Calculations with PET-OMat-S in UPET 0.3.1 gave the density and volume per atom shown here. The set covers 11 crystals that contain palladium. Mean atomic mass is a property of the formula, not an output of the calculations.

```
crystal              density (g/cm³)  mean atomic mass (u)  volume per atom (Å³)
Au2Pd10SeS (I4/mmm)           11.451                   112                  16.3
TlPd5As (P4/mmm)              11.346                   116                  17.0
Co2Ni8PdPt (Pm)               10.539                    74                  11.7
NiPd2WSi2 (P3m1)              10.329                    85                  13.7
HfPdRuSi2 (I-4m2)              9.431                    88                  15.6
CaHoPd2 (Heusler)              8.052                   104                  21.5
Pd4Te7S (R3)                   7.718                   113                  24.2
PdSb (P6_3/mmc)                7.527                   114                  25.2
PdMoSi2 (P2_1)                 7.461                    65                  14.4
La2Ga4NiPd (Amm2)              7.174                    90                  20.9
PdPtF6 (R-3)                   6.191                    52                  13.9
```

The volume per atom spans from 11.7 Å³ for Co2Ni8PdPt to 25.2 Å³ for PdSb. In most cases, where the mean atomic mass is higher, the volume per atom is larger.

Au2Pd10SeS goes against this. Its mean atomic mass is higher than that of La2Ga4NiPd (112 u against 90 u). Yet its volume per atom is smaller (16.3 Å³ against 20.9 Å³). One more exception concerns TlPd5As and CaHoPd2. The mean atomic mass is 116 u for TlPd5As and 104 u for CaHoPd2, so it is higher for TlPd5As. The volume per atom is 17.0 Å³ for TlPd5As and 21.5 Å³ for CaHoPd2. So TlPd5As has the smaller volume per atom here as well. The mean atomic mass hardly separates Au2Pd10SeS (112 u) from Pd4Te7S (113 u). The volume per atom does, at 16.3 Å³ and 24.2 Å³.